### Change in volume per atom and distance to the site's neighbours of point defects in crystals that contain selenium

This data set contains 14 point defects in crystals that contain selenium. For each, tblite with GFN1-xTB provides the calculated change in volume per atom and distance to the site's neighbours.

```
crystal    crystal structure                                                              defect  change in volume (%)  mean distance to neighbours (Å)
Bi4TeSe                P-3m1                                                              25% Br                   0.7                            3.290
PbSe                  I4/mmm                     12.5% Au, +1% biaxial strain in the (001) plane                  -3.1                            3.085
WMoSe3S                 P3m1                                          Sb-doped, cell of 24 atoms                  -2.8                            2.779
Mo3Se4                   R-3                                                            6.25% Te                   0.3                            2.769
MoSe2               P6_3/mmc  Bi-doped, +3% biaxial strain in the (0001) plane, cell of 24 atoms                  -1.4                            2.653
Ti3SeS2                P-6m2                                          Hf-doped, cell of 24 atoms                   3.7                            2.633
NbMo3Se8                Imm2                                           W-doped, cell of 24 atoms                  -0.9                            2.526
TaW3SeS7                P3m1                                                             4.76% P                  -1.2                            2.514
WMoSe2S2                P3m1                                          Ta-doped, cell of 24 atoms                  -0.8                            2.486
Be4Te3Se               P-43m                                          Bi-doped, cell of 32 atoms                   0.7                            2.468
WMo3TeSe7                 Cm                                           S-doped, cell of 24 atoms                  -0.8                            2.464
W3MoSe3S5                 Cm                                                               10% P                  -1.2                            2.463
W2SeS3                  P3m1                                                             12.5% V                  -1.9                            2.380
BeSe             zinc blende                                          Te-doped, cell of 54 atoms                   1.0                            2.352
```

The change in volume per atom varies without any clear dependence on the distance to the site's neighbours. Nearly equal distances to the site's neighbours (2.380 Å for W2SeS3 with 12.5% V, 2.352 Å for Te-doped BeSe) go with clearly different changes in volume per atom (-1.9 % and 1.0 %). The distance to the site's neighbours ranges from 2.352 Å for Te-doped BeSe to 3.290 Å for Bi4TeSe with 25% Br.